For 9 films with (10-11) faces that contain oxygen, the table gives the mean nearest-neighbour distance and surface energy. These are calculated values, obtained with HSE06 in the unnamed code.

\begin{tabular}{lrrrr}
\hline
crystal & crystal structure & film & mean nearest-neighbour distance (Å) & surface energy (J/m²) \\
\hline
MgGeO3(10-11) & R-3 & 16.4 Å & 1.87 & 1.69 \\
Sc6TeO12(10-11) & R-3 & 11.8 Å & 1.95 & 1.45 \\
ZnGeO3(10-11) & R-3 & 8.2 Å & 1.81 & 1.37 \\
CaSnO3(10-11) & R-3 & 18.2 Å & 2.08 & 1.36 \\
GeO2(10-11) & P3\_121 & 3.4 Å & 1.85 & 1.33 \\
ZrGe2O6(10-11) & P-31m & 12.4 Å & 1.86 & 1.14 \\
TiZnO3(10-11) & R-3 & 8.4 Å & 1.85 & 1.11 \\
CoAs2O6(10-11) & P-31m & 9.1 Å & 1.81 & 0.94 \\
SrTa2O6(10-11) & P-31m & 10.4 Å & 1.97 & 0.71 \\
\hline
\end{tabular}

The surface energy spans a range from 0.71 J/m² for SrTa2O6(10-11) up to 1.69 J/m² for MgGeO3(10-11), which mark the lowest and highest values in the set. Knowing the mean nearest-neighbour distance of a crystal here tells you little about its surface energy, because the two do not track each other in any clear way. The 4 crystals that contain germanium have a mean surface energy of 1.38 J/m². The others average 1.11 J/m².